We consider 11 crystals that contain zinc. For each of them, minimum direct gap and effective electron mass were calculated with mBJ, using VASP. The crystal structures were relaxed beforehand with r2SCAN.

| crystal | structure | minimum direct gap (eV) | electron mass (mₑ) |
|---|---|---|---|
| MgZnS2 | Cm | 4.400 | 0.31 |
| Zn2AlAuTe4 | I-42m | 1.679 | 0.14 |
| ZnGe2SnO7 | C2 | 4.198 | 0.37 |
| Zn6Te5O | P31m | 1.119 | 0.19 |
| MgZn4CdO6 | Cm | 2.392 | 0.35 |
| Ca3ZnS4 | Pm-3m | 1.342 | 0.21 |
| ZnCd4Se2S3 | R3m | 1.959 | 0.22 |
| MgZnIn4O8 | F-43m | 3.705 | 0.34 |
| MgSc4ZnO8 | F-43m | 5.052 | 1.21 |
| MgZn7O8 | Cm | 2.870 | 0.35 |
| Zn3Te2S | Cmc2_1 | 2.790 | 0.19 |

Look at the column for the minimum direct gap. Its largest entry, 5.052 eV, is that of MgSc4ZnO8. Its smallest entry, 1.119 eV, is that of Zn6Te5O. The effective electron mass and the minimum direct gap go roughly hand in hand here. A larger effective electron mass generally comes with a larger minimum direct gap. An example against the trend is MgZn4CdO6 compared with MgZnS2. With 0.35 mₑ against 0.31 mₑ, MgZn4CdO6 has the larger effective electron mass. Its minimum direct gap, however, is smaller: 2.392 eV against 4.400 eV. We find the same kind of exception for ZnCd4Se2S3 and Zn3Te2S. Here ZnCd4Se2S3 has the larger effective electron mass, 0.22 mₑ compared with 0.19 mₑ. Its minimum direct gap should then follow the tendency. Instead, the minimum direct gap of ZnCd4Se2S3 is smaller, at 1.959 eV compared with 2.790 eV for Zn3Te2S. Of the crystals in the table, 5 contain magnesium. Their average minimum direct gap is 3.684 eV. For the remaining crystals the average is 2.181 eV. A calculation like this cannot settle whether a crystal can be made. Several of the crystals here exist only on paper.